What follows is a table of mean nearest-neighbour distance, work function and surface energy for 7 films with (001) faces, computed with CP2K at the PBE level.

```
crystal       crystal structure    film  mean nearest-neighbour distance (Å)  work function (eV)  surface energy (J/m²)
PdTe2(001)                 Pa-3  13.3 Å                               2.7634                4.63                  0.284
PtSn4(001)                 Ccce   6.5 Å                               2.6931                4.11                  0.564
PtGe(001)                  Pnma   6.2 Å                               2.5412                4.64                  1.036
W2MoSi6(001)               C222  13.2 Å                               2.5075                4.41                  2.020
HfC(001)              rock salt   6.9 Å                               2.2532                3.95                  1.944
VB(001)                    Cmcm   4.5 Å                               1.9647                4.24                  3.922
GeO2(001)              I4_1/amd   6.8 Å                               1.9269                6.90                  1.750
```

The mean nearest-neighbour distance ranges from 1.9269 Å for GeO2(001) up to 2.7634 Å for PdTe2(001). A higher surface energy mostly goes together with a smaller mean nearest-neighbour distance in this set, with some exceptions. One departure from this trend is W2MoSi6(001): its surface energy of 2.020 J/m² is higher than that of GeO2(001) (1.750 J/m²), yet its mean nearest-neighbour distance, 2.5075 Å, is larger than the 1.9269 Å of GeO2(001).